**Table of formation energy, mean nearest-neighbour distance and phonon-limited resistivity at 300 K for crystals that contain copper**

We calculated the formation energy, mean nearest-neighbour distance and phonon-limited resistivity at 300 K of 9 crystals that contain copper with r2SCAN, using the unnamed code. The table collects the results. Mean atomic mass comes straight from the formula, not from the calculations.

```
crystal	formation energy (eV/atom)	mean atomic mass (u)	mean nearest-neighbour distance (Å)	resistivity from phonons at 300 K (μΩ cm)
NiCu3 (P6_3/mmc)	0.040	62.3	2.4956	3.49
LaCu5 (P6/mmm)	-0.139	76.1	2.5940	23.86
Al2Cu (CdI2 type)	-0.099	39.2	2.5553	4.81
ZnNiCu2 (P4/mmm)	-0.118	62.8	2.5078	3.98
Al3CuRu2 (P4/mmm)	-0.638	57.8	2.5454	7.69
BaNiCu2 (R3m)	-0.009	80.8	2.5575	12.63
AlCu3 (P4/mmm)	-0.188	54.4	2.5556	4.07
Al4Ni3Cu (Cmmm)	-0.580	43.4	2.4866	6.35
SrCuAuGe2 (I-4m2)	-0.453	98.7	2.7101	17.30
```

Crystals with a higher phonon-limited resistivity at 300 K mostly have a larger mean nearest-neighbour distance too. Al3CuRu2 and AlCu3 go against this. Al3CuRu2 has the higher phonon-limited resistivity at 300 K, 7.69 μΩ cm to 4.07 μΩ cm, while its mean nearest-neighbour distance of 2.5454 Å is smaller than the 2.5556 Å of AlCu3.

Compare Al4Ni3Cu with ZnNiCu2 as well. The phonon-limited resistivity at 300 K is higher for Al4Ni3Cu (6.35 μΩ cm) than for ZnNiCu2 (3.98 μΩ cm), and still the mean nearest-neighbour distance of Al4Ni3Cu is smaller: 2.4866 Å against 2.5078 Å. The 4 crystals that contain aluminium have a mean phonon-limited resistivity at 300 K of 5.73 μΩ cm. The others average 12.25 μΩ cm. The phonon-limited resistivity at 300 K ranges from 3.49 μΩ cm for NiCu3 up to 23.86 μΩ cm for LaCu5.